**Crystals that contain carbon: calculated maximum atomic spin moment and density of states near the Fermi level**

Calculated values of the maximum atomic spin moment and density of states near the Fermi level are presented for 9 crystals that contain carbon. The calculations were carried out with Quantum ESPRESSO at the PBEsol level. The geometries used here were obtained from earlier relaxations with PBE.

<table>
<tr><th>crystal</th><th>structure</th><th>max. spin moment of an atom (μB)</th><th>DOS within 0.2 eV of the Fermi level (states/eV per atom)</th></tr>
<tr><td>LiNi3C</td><td>Pm-3m</td><td>0.176</td><td>0.866</td></tr>
<tr><td>FeCo2SnC</td><td>P4/mmm</td><td>1.156</td><td>0.844</td></tr>
<tr><td>Cd2Co3Ni3C2</td><td>P4mm</td><td>0.295</td><td>0.768</td></tr>
<tr><td>Mn6Ga2CN</td><td>P4/mmm</td><td>1.169</td><td>0.759</td></tr>
<tr><td>BaCoCO2</td><td>P4/mmm</td><td>0.867</td><td>0.719</td></tr>
<tr><td>LaMn2Ge2C</td><td>P4/mmm</td><td>0.540</td><td>0.698</td></tr>
<tr><td>TiCrCN</td><td>R3m</td><td>1.675</td><td>0.694</td></tr>
<tr><td>HfCrCN</td><td>P4/mmm</td><td>2.093</td><td>0.463</td></tr>
<tr><td>FeBC</td><td>P6_3mc</td><td>2.422</td><td>0.420</td></tr>
</table>

The maximum atomic spin moment is largest for FeBC, at 2.422 μB, and smallest for LiNi3C, at 0.176 μB. The maximum atomic spin moment and the density of states near the Fermi level broadly move in opposite directions: where the former is larger, the latter is usually lower. FeCo2SnC and LaMn2Ge2C run counter to this tendency. The maximum atomic spin moment of FeCo2SnC (1.156 μB) exceeds that of LaMn2Ge2C (0.540 μB), whereas the density of states near the Fermi level of FeCo2SnC (0.844 states/eV per atom) is higher than that of LaMn2Ge2C (0.698 states/eV per atom).